Using UPET with PET-OMat-S, we calculated the mean nearest-neighbour distance, density, maximum zone-centre phonon frequency without LO shift and minimum optical phonon frequency of 8 crystals of space group Imm2 that contain boron. The table summarises these values.

```
crystal	mean nearest-neighbour distance (Å)	density (g/cm³)	max. phonon at Γ, no LO shift (cm⁻¹)	min. optical phonon at Γ (cm⁻¹)
Ga2BSb2As	2.360	5.462	521.2	52.4
GaInBAs3	2.366	5.314	541.6	57.9
InB2Sb2As	2.262	5.878	569.1	68.7
GaInBP3	2.252	4.196	614.6	71.1
GaInBN3	1.850	6.119	879.8	73.4
Al2WB2	2.041	6.783	808.0	150.5
TiTaVB3	2.205	7.724	652.5	195.9
B3P2N	1.726	3.105	963.2	303.1
```

There is a general tendency for the maximum zone-centre phonon frequency without LO shift to be lower in crystals whose mean nearest-neighbour distance is larger. Not every pair follows this. Although GaInBAs3 has a larger mean nearest-neighbour distance than Ga2BSb2As (2.366 Å against 2.360 Å), its maximum zone-centre phonon frequency without LO shift is higher (541.6 cm⁻¹ against 521.2 cm⁻¹). Consider GaInBN3 1.850 Å, GaInBP3 2.252 Å, GaInBAs3 2.366 Å. Here a single element is replaced by the one below it in the same group, and each time the mean nearest-neighbour distance increases. Among these crystals, GaInBAs3 has the largest mean nearest-neighbour distance, at 2.366 Å, and B3P2N the smallest mean nearest-neighbour distance, at 1.726 Å. Calculations of this kind do not tell us whether all of these crystals can actually be made. Some of them exist only on paper.